## Computed minimum direct gaps of selected crystals of space group Pm

This file covers 10 crystals of space group Pm. Their minimum direct gaps are results of calculations with HSE06 in the unnamed code, not measured values. All calculations start from structures previously relaxed with PBE. The column of mean atomic mass is computed from composition, not from the calculations.

| crystal | mean atomic mass (u) | minimum direct gap (eV) |
|---|---|---|
| Si5GeN8 | 23.22 | 5.59 |
| ZrSi5N8 | 24.55 | 3.94 |
| HfSi5N8 | 30.78 | 4.26 |
| Mg3Zn4CdO8 | 35.93 | 2.82 |
| Mg3CdGe4O8 | 37.74 | 2.42 |
| ZrHfTi2O8 | 41.12 | 5.16 |
| TaVO5 | 44.56 | 2.55 |
| V3Bi3N8 | 63.70 | 1.45 |
| La2LuYO6 | 63.77 | 5.63 |
| BaMgSeO | 64.15 | 2.85 |

The minimum direct gap ranges from 1.45 eV for V3Bi3N8 to 5.63 eV for La2LuYO6. In this table, the mean atomic mass and the minimum direct gap show no clear relation. La2LuYO6 and BaMgSeO have nearly the same mean atomic mass (63.77 u and 64.15 u) but clearly different values of the minimum direct gap (5.63 eV and 2.85 eV).